The following table gathers 7 sheets that contain titanium, together with their mean nearest-neighbour distance and electron affinity as calculated at the r2SCAN level in VASP 6.6.1.

```
crystal,mean nearest-neighbour distance (Å),electron affinity (eV)
HfTiS4,2.46,5.684
TiBr2,2.60,4.249
ZrHf2TiS8,2.49,5.465
TiBr3,2.58,4.922
Hf2TiSe6,2.61,5.331
Hf3TiS8,2.49,5.467
Hf4TiSe10,2.63,5.338
```

As a rule, though not without exceptions, the crystals whose electron affinity is larger are those whose mean nearest-neighbour distance is smaller. Contrary to this tendency, Hf4TiSe10 has a larger electron affinity than TiBr2 (5.338 eV against 4.249 eV), while its mean nearest-neighbour distance is larger (2.63 Å against 2.60 Å). Of all the crystals here, Hf4TiSe10 has the largest mean nearest-neighbour distance (2.63 Å), while HfTiS4 has the smallest (2.46 Å).